# Mean nearest-neighbour distance, formation energy and density across crystals of four elements

I ran PBEsol calculations in Quantum ESPRESSO on 8 crystals of four elements, and the table below collects their mean nearest-neighbour distance, formation energy and density. The column for mean atomic mass is derived from each formula, not computed.

\begin{tabular}{lrrrr}
\hline
crystal & mean nearest-neighbour distance (Å) & formation energy (eV/atom) & mean atomic mass (u) & density (g/cm³) \\
\hline
Li2NbSbO6 (P4/mmm) & 2.1151 & -1.9768 & 32.45 & 4.5 \\
Li2TaVO6 (R-3) & 1.8983 & -2.5156 & 34.18 & 5.8 \\
Ba2MgWSe6 (Fm-3m) & 2.7128 & -1.0321 & 95.66 & 6.1 \\
ZrNbSiGe (Pmmm) & 2.6484 & -0.4725 & 71.21 & 7.0 \\
SnPb7Se4S4 (Cmmm) & 2.9683 & -0.5255 & 125.83 & 7.8 \\
TaSbN2O (Fmmm) & 2.0611 & -0.8683 & 69.34 & 9.0 \\
Mn2Cu2PbAs (P4mm) & 2.5928 & 0.2285 & 86.52 & 9.0 \\
ZrW3Si4Ge (Cm) & 2.6101 & -0.1829 & 91.97 & 10.3 \\
\hline
\end{tabular}

As a rule, the formation energy is higher where the density is higher, with some exceptions. TaSbN2O and ZrNbSiGe do not fit the tendency. With 9.0 g/cm³ against 7.0 g/cm³, TaSbN2O has the higher density, while its formation energy of −0.8683 eV/atom is lower than the −0.4725 eV/atom of ZrNbSiGe. I find the highest density for ZrW3Si4Ge (10.3 g/cm³) and the lowest for Li2NbSbO6 (4.5 g/cm³). These calculations do not show whether every one of these crystals can be made, and some exist only on paper.